## Table of lattice parameter c, band gap and birefringence for crystals of space group P6_3mc

For 7 crystals of space group P6_3mc I computed the lattice parameter c, band gap and birefringence using PBE+D3(BJ) as implemented in VASP. The values are collected below.

| crystal | c (Å) | band gap (eV) | birefringence, extraordinary less ordinary index |
|---|---|---|---|
| CdBr2 | 12.547 | 2.8 | -0.1663 |
| CdI2 | 13.626 | 2.2 | -0.1602 |
| MgI2 | 13.678 | 3.4 | -0.1184 |
| CdCl2 | 11.616 | 3.5 | -0.1631 |
| YTeCl | 11.702 | 1.4 | -0.3690 |
| CaI2 | 13.883 | 3.4 | -0.0690 |
| Al2SeS | 16.033 | 1.2 | -0.3352 |

Of all entries, CaI2 comes out with the highest birefringence (-0.0690), while YTeCl has the lowest (-0.3690). Crystals with a higher birefringence mostly have a larger band gap as well, though not without exceptions. Compare MgI2 with CdCl2: the first has the higher birefringence (-0.1184 against -0.1631) and still the smaller band gap (3.4 eV against 3.5 eV). The series CdCl2 -0.1631, CdBr2 -0.1663, CdI2 -0.1602 shows no consistent direction in the birefringence. I get a mean birefringence of -0.1159 for the 3 crystals that contain iodine and -0.2584 for the remaining ones.